The following table gives calculated mean nearest-neighbour distance and electron affinity for 10 films with (001) faces. The calculations used PBE and were carried out in VASP.

| crystal | crystal structure | film | mean nearest-neighbour distance (Å) | electron affinity (eV) |
|---|---|---|---|---|
| Ta3N5(001) | Cmcm | 15.5 Å | 1.9777 | 3.57 |
| ZnSnO3(001) | C2/m | 18.0 Å | 1.9792 | 6.39 |
| ZrO2(001) | P2_1/c | 5.3 Å | 1.9972 | 3.12 |
| HfO2(001) | rutile | 8.1 Å | 2.0028 | 2.04 |
| AlN(001) | rock salt | 8.1 Å | 2.0215 | 1.57 |
| MgZnO2(001) | I4_1/amd | 4.3 Å | 2.1261 | 3.45 |
| Ba2TiO4(001) | I4/mmm | 6.7 Å | 2.2233 | 1.40 |
| YN(001) | rock salt | 22.1 Å | 2.4071 | 3.07 |
| MgS(001) | rock salt | 13.1 Å | 2.5702 | 2.81 |
| KF(001) | rock salt | 5.4 Å | 2.6566 | 0.90 |

The largest mean nearest-neighbour distance in the table belongs to KF(001), and the smallest mean nearest-neighbour distance belongs to Ta3N5(001). The table shows an inverse tendency between mean nearest-neighbour distance and electron affinity. A larger mean nearest-neighbour distance mostly comes with a smaller electron affinity. A counterexample: YN(001) (mean nearest-neighbour distance 2.4071 Å, electron affinity 3.07 eV) and AlN(001) (mean nearest-neighbour distance 2.0215 Å, electron affinity 1.57 eV). The mean nearest-neighbour distance of YN(001) is larger, yet its electron affinity is larger. With almost equal mean nearest-neighbour distance, 1.9792 Å for ZnSnO3(001) and 2.0028 Å for HfO2(001), the two crystals still differ clearly in electron affinity, at 6.39 eV and 2.04 eV.